Calculated minimum direct gaps of crystals that contain zinc

So far, 9 crystals that contain zinc have been calculated with LDA in ABINIT, and their minimum direct gaps are listed in the table. All structures come from an earlier relaxation with PBEsol. The column of mean atomic masses follows from each formula and needs no calculation.

| crystal | mean atomic mass (u) | minimum direct gap (eV) |
|---|---|---|
| MgZnO2 (P3m1) | 30.42 | 1.8 |
| MgZnO2 (Cm) | 30.42 | 1.9 |
| ZnO (zinc blende) | 40.69 | 0.7 |
| MgZnSeS (P3m1) | 50.18 | 1.5 |
| Ca2ZnCl2O2 (I4/mmm) | 35.49 | 3.1 |
| MgZnO2 (R-3m) | 30.42 | 3.0 |
| Zn4Se3S (P-4m2) | 66.31 | 1.2 |
| MgZnSe2 (P3m1) | 61.91 | 1.5 |
| ZnPbO2 (P4/nmm) | 76.14 | 1.1 |

As a rule, a higher mean atomic mass goes along with a smaller minimum direct gap in this table. For Ca2ZnCl2O2 and MgZnO2 (P3m1), things go the other way: Ca2ZnCl2O2 leads in mean atomic mass with 35.49 u against 30.42 u, but its minimum direct gap is larger, at 3.1 eV compared with 1.8 eV. Another exception concerns Zn4Se3S and ZnO. With 66.31 u against 40.69 u, Zn4Se3S has the higher mean atomic mass of the two, but its minimum direct gap (1.2 eV) is larger than that of ZnO (0.7 eV). For minimum direct gap, the range runs from 0.7 eV for ZnO up to 3.1 eV for Ca2ZnCl2O2.